Extinction coefficient at 193 nm and band gap across crystals that contain hydrogen

The numbers below are calculated, not measured. They give extinction coefficient at 193 nm and band gap for 7 crystals that contain hydrogen, from HSE06 runs in VASP 6.6.1.

| crystal | extinction coefficient at 193 nm | band gap (eV) |
|---|---|---|
| Ca4H3F5 (P-43m) | 0.0 | 6.4 |
| CaHF (half-Heusler) | 0.0 | 6.2 |
| CaHF (P4_222) | 0.3 | 4.6 |
| CaHF (P4/nmm) | 0.4 | 3.8 |
| CaHF (P-43m) | 0.5 | 5.0 |
| CaH2 (fluorite) | 1.0 | 1.1 |
| Ca4H7F (P-43m) | 1.1 | 2.2 |

Extinction coefficient at 193 nm and band gap tend to go opposite ways. Where the extinction coefficient at 193 nm is higher, the band gap is usually smaller. Compare CaHF (P-43m) with CaHF (P4_222). CaHF (P-43m) has a higher extinction coefficient at 193 nm (0.5 against 0.3). Its band gap, though, is larger: 5.0 eV against 4.6 eV. Ca4H3F5 has the largest band gap, at 6.4 eV. CaH2 has the smallest, at 1.1 eV.